**Computed net spin moments per atom, crystals of space group P4/mmm**

Scope: 8 crystals of space group P4/mmm. Quantities: net spin moments per atom. Method: AM05, run in VASP. Unlike the other columns, the mean atomic mass is fixed by the formula alone.

| crystal | net moment per atom (μB) | mean atomic mass (u) |
|---|---|---|
| MnPt | 0.00 | 125 |
| K2FeAgH6 | 0.18 | 25 |
| K2FeAuH6 | 0.18 | 34 |
| MnFeNi5Pd | 1.20 | 64 |
| K2FeCuH6 | 0.17 | 20 |
| Al5CoW2 | 0.20 | 70 |
| K2LiFeH6 | 0.19 | 15 |
| Co2Ni5Pt | 0.90 | 76 |

MnFeNi5Pd has the largest net spin moment per atom in the table, 1.20 μB, and MnPt the smallest, 0.00 μB. The net spin moment per atom does not follow the mean atomic mass in any clear way here. Mean net spin moment per atom: 0.18 μB for the 4 crystals that contain potassium, 0.57 μB for the rest.